## Calculated band gap, shear modulus and Debye temperature of crystals of space group Fm-3m

For each of 12 crystals of space group Fm-3m, band gap, shear modulus and Debye temperature are given. These were obtained with r2SCAN, run in GPAW 26.7.0.

| crystal | band gap (eV) | shear modulus (GPa) | elastic Debye temperature (K) |
|---|---|---|---|
| Rh7W | 0.00 | 161.79 | 477.74 |
| Ta3Fe | 0.00 | 68.61 | 279.37 |
| TaFe3 | 0.00 | 67.72 | 350.44 |
| Cu7W | 0.00 | 56.60 | 335.39 |
| LiPd7 | 0.00 | 48.03 | 291.23 |
| Nb3Ag | 0.00 | 34.36 | 252.28 |
| CsRbCd2Br6 | 1.43 | 13.81 | 179.43 |
| Cs2NaInCl6 | 3.75 | 13.63 | 212.14 |
| Rb2NaYCl6 | 5.67 | 12.41 | 226.67 |
| Cs2InAgBr6 | 0.73 | 11.22 | 158.38 |
| Rb2PbCl6 | 1.62 | 7.58 | 154.24 |
| Cs2SnI6 | 0.45 | 5.49 | 101.13 |

At 477.74 K, the Debye temperature of Rh7W is the highest in the table. The lowest is that of Cs2SnI6, at 101.13 K. A tendency is seen: as the Debye temperature rises, the shear modulus mostly rises with it. Compare Cu7W (Debye temperature 335.39 K, shear modulus 56.60 GPa) with Ta3Fe (Debye temperature 279.37 K, shear modulus 68.61 GPa). Cu7W has the higher Debye temperature, yet the lower shear modulus. Another exception is given by Rb2NaYCl6 and CsRbCd2Br6. The Debye temperature of Rb2NaYCl6 is higher, at 226.67 K against 179.43 K, but its shear modulus of 12.41 GPa is lower than that of CsRbCd2Br6, which is 13.81 GPa. The 4 crystals that contain caesium have a mean Debye temperature of 162.77 K, the others a mean of 295.92 K.